The following table gives calculated values for the volume per atom and density of 12 crystals that contain boron. The calculations were carried out in the unnamed code with PBE. Only the mean atomic mass is not a calculated quantity here, as it follows from the formula.

| crystal | structure | mean atomic mass (u) | volume per atom (Å³) | density (g/cm³) |
|---|---|---|---|---|
| B6N | R-3m | 11 | 7.47 | 2.50 |
| BC | Ima2 | 11 | 7.48 | 2.53 |
| PdB6 | Pm-3 | 24 | 8.51 | 4.78 |
| SiB2 | Pmmn | 17 | 8.78 | 3.13 |
| B2P | Cmmm | 18 | 10.58 | 2.75 |
| Zn2BF | P4/mmm | 40 | 11.08 | 6.02 |
| Ti3AlB3 | P-3m1 | 29 | 11.82 | 4.07 |
| Hf3B4 | R-3m | 83 | 11.86 | 11.58 |
| ZrTi2B3 | P-3m1 | 37 | 12.66 | 4.79 |
| HfSi2B2 | P6/mmm | 51 | 20.21 | 4.21 |
| Al3B2N | P6/mmm | 19 | 21.97 | 1.47 |
| Cs2B | antifluorite | 92 | 47.76 | 3.21 |

The density ranges from 1.47 g/cm³ for Al3B2N to 11.58 g/cm³ for Hf3B4. When we compare mean atomic mass and density, we find that the two tend to rise together: a higher mean atomic mass mostly goes with a higher density. Not every crystal fits this picture. For Cs2B the mean atomic mass is 92 u, which is higher than the 37 u of ZrTi2B3, but for ZrTi2B3 the density is 4.79 g/cm³, and that of Cs2B, 3.21 g/cm³, is lower. Cs2B is less dense than ZrTi2B3 even though its atoms are heavier. The reason is that they take up more room, with a volume per atom of 47.76 Å³ against 12.66 Å³. Density is the mean atomic mass divided by the volume per atom, so the larger volume more than offsets the heavier atoms.